Crystals that contain lanthanum compared by formation energy, density, refractive index and static permittivity

The values below are calculated with r2SCAN in the unnamed code and cover the formation energy, density, refractive index and static permittivity of 6 crystals that contain lanthanum.

```
crystal            formation energy (eV/atom)  density (g/cm³)  long-wavelength refractive index  static relative permittivity
LaY2Cu3O6 (C2/m)                      -2.5576              5.2                             2.151                            11
CaLa2SiO6 (R-3)                       -3.4121              5.9                             2.084                            24
La2HSeSF (P-6m2)                      -2.6001              5.7                             2.489                            17
La2YCu3O6 (C2/m)                      -2.5242              5.3                             2.146                            12
Ba2LaSbO6 (Fm-3m)                     -2.8544              6.4                             1.999                            37
La2HS2F (P-6m2)                       -2.6499              5.3                             2.429                            17
```

The formation energy and the static permittivity run in opposite directions, with a higher formation energy generally going with a lower static permittivity. Compared with LaY2Cu3O6, La2YCu3O6 has a higher formation energy (-2.5242 eV/atom against -2.5576 eV/atom) but a higher static permittivity (12 against 11), contrary to the trend. With -2.5242 eV/atom, La2YCu3O6 tops the table in formation energy, and CaLa2SiO6 comes last with -3.4121 eV/atom.